Crystals with the zinc-blende structure: volume per atom, band gap and density

For 9 crystals with the zinc-blende structure, the volume per atom, band gap and density were calculated with r2SCAN, using the unnamed code. The results are collected in the table that follows. Mean atomic masses follow from the chemical formulas and are therefore not computed quantities.

| crystal | volume per atom (Å³) | band gap (eV) | mean atomic mass (u) | density (g/cm³) |
|---|---|---|---|---|
| CuSb | 24.39 | 0.0 | 92.65 | 6.31 |
| HgS | 26.05 | 0.0 | 116.33 | 7.42 |
| HgSe | 29.56 | 0.0 | 139.78 | 7.85 |
| HgTe | 35.49 | 0.0 | 164.09 | 7.67 |
| BBi | 20.68 | 0.4 | 109.89 | 8.82 |
| SiC | 10.34 | 1.7 | 20.05 | 3.22 |
| BaTe | 59.97 | 2.9 | 132.47 | 3.67 |
| CsBr | 68.04 | 4.6 | 106.41 | 2.60 |
| BN | 5.88 | 5.0 | 12.41 | 3.50 |

For the 3 members of the table that contain mercury, the mean band gap comes to 0.0 eV. The other crystals reach a mean of 2.4 eV. As a rule, though not without exceptions, the band gap falls as the density rises. The tendency does not hold everywhere. For BBi, the density is 8.82 g/cm³, above the 6.31 g/cm³ of CuSb, but the band gap of BBi, 0.4 eV, is larger than that of CuSb, 0.0 eV.